Below are 11 crystals with the zinc-blende structure with their Poisson's ratio and lattice thermal conductivity at 300 K. The values come from PET-OMat-S calculations in UPET.

```
crystal  Poisson's ratio  lattice thermal conductivity at 300 K (W/(m K))
BP                0.1282                                            409.3
SiGe              0.2046                                            114.8
BeSe              0.2107                                            108.3
AlP               0.2571                                             91.4
AlSb              0.2596                                             38.1
CdS               0.3461                                             17.5
ZnSe              0.2863                                             16.0
InSb              0.3093                                             10.9
CdSe              0.3434                                             10.4
InBi              0.3564                                              5.2
HgTe              0.2889                                              1.7
```

InBi has the highest Poisson's ratio in the table (0.3564) and BP the lowest (0.1282). The Poisson's ratio tends to fall as the lattice thermal conductivity at 300 K rises. The tendency does not hold for CdS and HgTe. Although CdS has the higher lattice thermal conductivity at 300 K of the two (17.5 W/(m K), 1.7 W/(m K)), its Poisson's ratio of 0.3461 is higher than the 0.2889 of HgTe.